Mean nearest-neighbour distance and surface energy, computed for films with (110) faces that contain oxygen

We calculated mean nearest-neighbour distance and surface energy for 12 films with (110) faces that contain oxygen with SevenNet-l3i5, using SevenNet, and put the results in the table below.

```
crystal,crystal structure,film,mean nearest-neighbour distance (Å),surface energy (J/m²)
Mg2ZnSnO4(110),I4mm,10.9 Å,2.03,-0.02
AgIO4(110),I-42m,3.7 Å,1.88,0.09
WSnO4(110),I4_1md,4.8 Å,1.89,0.57
SrCO3(110),Pnma,8.4 Å,1.53,0.60
In2Ge2O7(110),C2/m,10.6 Å,1.84,0.74
BaO(110),rock salt,9.9 Å,2.64,0.79
LaSO(110),Cmce,5.4 Å,2.16,0.80
In2Si2O7(110),C2/m,5.2 Å,1.74,0.84
TaAlO4(110),I4_1md,6.9 Å,1.89,1.04
CdO(110),rock salt,20.3 Å,2.35,1.14
HfSiO4(110),F-43m,8.7 Å,1.68,1.49
Al2O3(110),C2/m,8.6 Å,1.77,1.79
```

As far as this table goes, surface energy and mean nearest-neighbour distance look unrelated.